**Crystals that contain boron: minimum direct gaps**

Below are 8 crystals that contain boron with their minimum direct gaps. The values come from revTPSS calculations in VASP 6.6.1. The geometries used here come from relaxations with PBEsol. Unlike the other columns, the mean atomic mass comes directly from the formula.

```
crystal    structure  mean atomic mass (u)  minimum direct gap (eV)
AlBP2            R3m                    25                     1.58
Ag4BN2Cl      P4/mmm                    63                     0.22
Al3B2As5         R3m                    48                     0.53
InBN2           P3m1                    38                     0.76
CuBS2          I-42d                    35                     1.69
KBe2BO3F2       R-3c                    17                     6.57
Ga2BP3          P3m1                    41                     0.98
AlB3N4         P-43m                    14                     3.49
```

The extremes of minimum direct gap are KBe2BO3F2 with 6.57 eV and Ag4BN2Cl with 0.22 eV. Where the minimum direct gap is larger, the mean atomic mass is mostly lower. CuBS2 and AlBP2 go against this: CuBS2 has the larger minimum direct gap (1.69 eV against 1.58 eV), yet its mean atomic mass is higher (35 u against 25 u).